# Films with (010) faces: surface energy, maximum atomic spin moment and density of states near the Fermi level

We run CP2K 2026.2 with PBEsol on 6 films with (010) faces and report their calculated surface energy, maximum atomic spin moment and density of states near the Fermi level in the table.

| crystal | crystal structure | film | surface energy (J/m²) | max. spin moment of an atom (μB) | DOS within 0.2 eV of the Fermi level (states/eV per atom) |
|---|---|---|---|---|---|
| Ti2CrN3(010) | Immm | 8.3 Å | 1.3 | 3.0 | 0.3 |
| CrPbO4(010) | Cmmm | 6.7 Å | 0.5 | 2.2 | 0.4 |
| Ti3CrCN3(010) | Cm | 4.5 Å | 3.1 | 1.7 | 0.5 |
| VW2Si6(010) | Immm | 3.9 Å | 2.6 | 1.1 | 1.1 |
| NiCuRu(010) | Imm2 | 9.0 Å | 2.5 | 0.8 | 1.3 |
| Al3CoNiPt(010) | Amm2 | 6.2 Å | 1.8 | 0.3 | 0.5 |

A higher density of states near the Fermi level tends to go with a smaller maximum atomic spin moment in this set. VW2Si6(010) and Al3CoNiPt(010) run against this tendency: VW2Si6(010) has the higher density of states near the Fermi level of the two (1.1 states/eV per atom against 0.5 states/eV per atom), yet its maximum atomic spin moment, 1.1 μB, is larger than that of Al3CoNiPt(010), 0.3 μB. The maximum atomic spin moment ranges from 0.3 μB for Al3CoNiPt(010) to 3.0 μB for Ti2CrN3(010).